GPAW 26.7.0 was used to compute the lattice parameters a of 9 crystals of space group P2_13 that contain platinum with PBE. The table collects the results. The mean atomic mass is bookkeeping. It follows from the formula of each crystal.

\begin{tabular}{lrr}
\hline
crystal & mean atomic mass (u) & a (Å) \\
\hline
BaPtAs & 135.8 & 6.823 \\
PtGe & 133.9 & 5.120 \\
BaPtGe & 135.0 & 6.849 \\
PtBiTe & 177.2 & 6.756 \\
PtSi & 111.6 & 4.964 \\
PtSnSe & 130.9 & 6.362 \\
AlPt & 111.0 & 4.920 \\
BaPtSi & 120.2 & 6.723 \\
PtSiS & 85.1 & 5.841 \\
\hline
\end{tabular}

Sort the crystals by mean atomic mass, and the lattice parameter a mostly climbs along with it. Not every crystal fits. PtGe has a higher mean atomic mass than BaPtSi, 133.9 u against 120.2 u. Yet its lattice parameter a is smaller, 5.120 Å against 6.723 Å. Split the table in two. The 3 crystals that contain barium average 6.798 Å in lattice parameter a, the rest 5.660 Å.